# A comparison of maximum shift of a host atom and density of states near the Fermi level across niobium vacancies

This section turns to 10 niobium vacancies, whose maximum shift of a host atom and density of states near the Fermi level were computed with LDA as implemented in the unnamed plane-wave code and are listed in the table that follows.

```
crystal,crystal structure,defect,max. shift of a host atom (Å),DOS within 0.4 eV of the Fermi level (states/eV per atom)
Nb2PtIrMo4,Pm,"Nb vacancy (site 1 of 2), cell of 31 atoms",0.147,0.974
Ta2Nb4C3,Cm,"Nb vacancy (site 4 of 4), cell of 26 atoms",0.087,0.487
Ti2NbN3,C2/m,"Nb vacancy, cell of 23 atoms",0.110,0.372
Zr2NbMoN4,Pmm2,"Nb vacancy, cell of 31 atoms",0.159,0.345
Nb2CN,R-3m,"Nb vacancy, cell of 27 atoms",0.143,0.336
Hf3TaNb2N6,P3m1,"Nb vacancy (site 2 of 2), cell of 47 atoms",0.083,0.332
Nb2MoN3,Cmcm,"Nb vacancy, cell of 35 atoms",0.106,0.264
TiTaNbC3,Cm,"Nb vacancy, +0.75% biaxial strain in the (10-10) plane, cell of 23 atoms",0.060,0.254
TaNbN2,Imm2,"Nb vacancy, cell of 31 atoms",0.137,0.227
BaTaNb2O6,Amm2,"Nb vacancy, cell of 29 atoms",2.179,0.216
```

For the crystals considered here, knowing the density of states near the Fermi level says little about the maximum shift of a host atom, as no consistent relation between them can be seen. The largest maximum shift of a host atom in the table is found for the Nb vacancy in BaTaNb2O6, namely 2.179 Å, and the smallest for the Nb vacancy in TiTaNbC3, namely 0.060 Å.